This table summarizes calculated values of effective hole mass and band gap for 10 crystals of space group Cm that contain nitrogen. Each value comes from PBE, as implemented in VASP 6.6.1. The structures used here had previously been relaxed with PBEsol.

```json
[
  {"crystal": "TiSiN2O", "hole mass (mₑ)": 1.600, "band gap (eV)": 2.1},
  {"crystal": "YScAl4N6", "hole mass (mₑ)": 1.490, "band gap (eV)": 2.6},
  {"crystal": "Al4GaIn2BN8", "hole mass (mₑ)": 0.744, "band gap (eV)": 2.0},
  {"crystal": "Sc3Ga2InN6", "hole mass (mₑ)": 0.656, "band gap (eV)": 1.3},
  {"crystal": "YSc3GaInN6", "hole mass (mₑ)": 0.611, "band gap (eV)": 1.1},
  {"crystal": "Y2ScInN4", "hole mass (mₑ)": 0.583, "band gap (eV)": 1.0},
  {"crystal": "Y4Sc2GaInN8", "hole mass (mₑ)": 0.576, "band gap (eV)": 0.8},
  {"crystal": "Y2Sc3InN6", "hole mass (mₑ)": 0.548, "band gap (eV)": 0.7},
  {"crystal": "Sc3AlGaN5", "hole mass (mₑ)": 0.458, "band gap (eV)": 0.7},
  {"crystal": "GaInN2", "hole mass (mₑ)": 0.193, "band gap (eV)": 0.5}
]
```

In terms of band gap, the table spans from GaInN2, at 0.5 eV, up to YScAl4N6, at 2.6 eV. In most cases, a crystal with a larger effective hole mass than another also has a larger band gap.

Not every pair follows this pattern. Although TiSiN2O has a larger effective hole mass than YScAl4N6, 1.600 mₑ versus 1.490 mₑ, its band gap of 2.1 eV is smaller than that of YScAl4N6, which is 2.6 eV. If we separate the 7 crystals that contain indium from the rest, their mean band gap is 1.1 eV, against 1.8 eV for the others.